**Table of calculated longitudinal speed of sound and density: crystals of space group Pm**

The table below lists the longitudinal speed of sound and density of 11 crystals of space group Pm. All values were calculated with PET-OMat-S in UPET.

\begin{tabular}{lrr}
\hline
crystal & longitudinal speed of sound (km/s) & density (g/cm³) \\
\hline
YScAl2N4 & 7.5 & 3.748 \\
WSnO5 & 5.6 & 6.382 \\
TiNi6Ir2Si3 & 5.5 & 9.948 \\
TiTaSiGe & 5.5 & 8.670 \\
Ti2Al2Cu3Ag & 5.2 & 6.324 \\
Al5GaSb3As2P & 5.1 & 3.959 \\
HfTaN & 5.1 & 14.421 \\
NiPtIr2Ge4 & 4.4 & 12.300 \\
ZnCd2HgS4 & 4.0 & 5.191 \\
NiCuAg4Sn2 & 3.4 & 9.376 \\
Cs3KAg2As2 & 2.1 & 4.499 \\
\hline
\end{tabular}

No consistent pattern links the density to the longitudinal speed of sound here. At the upper end of the density values is HfTaN, with 14.421 g/cm³. At the lower end is YScAl2N4, with 3.748 g/cm³.